Crystals that contain tin: density, effective electron mass, mean nearest-neighbour distance and formation energy

The table below lists the density, effective electron mass, mean nearest-neighbour distance and formation energy of 9 crystals that contain tin, as calculated with PBEsol in GPAW.

| crystal | structure | density (g/cm³) | electron mass (mₑ) | mean nearest-neighbour distance (Å) | formation energy (eV/atom) |
|---|---|---|---|---|---|
| SiGe3Sn2N8 | Pm | 5.326 | 0.2 | 1.845 | -0.103 |
| SnO2 | P6_222 | 3.707 | 0.4 | 1.929 | -1.286 |
| SiSn3O8 | P3 | 3.318 | 0.5 | 1.804 | -1.665 |
| SiSn3O8 | Pmm2 | 6.401 | 0.2 | 1.923 | -1.905 |
| HfSnPb2O6 | R3m | 9.579 | 0.3 | 2.115 | -2.028 |
| CaTa4Sn3O14 | R-3m | 7.583 | 0.9 | 2.065 | -2.461 |
| HfSnO4 | I4_1/a | 8.898 | 0.4 | 2.008 | -2.595 |
| HfSi2SnO8 | I-4m2 | 6.163 | 0.4 | 1.721 | -2.675 |
| Zr2SiSnO8 | Imm2 | 5.596 | 0.5 | 1.914 | -2.744 |

- The density is highest for HfSnPb2O6, which reaches 9.579 g/cm³, and lowest for SiSn3O8 (P3), which has 3.318 g/cm³.
- A general tendency may be observed here: the larger the mean nearest-neighbour distance, the higher, as a rule, the density.
- The tendency does not hold in every case. Compare SnO2 and HfSi2SnO8: the former has the larger mean nearest-neighbour distance (1.929 Å against 1.721 Å), but its density is lower (3.707 g/cm³ against 6.163 g/cm³).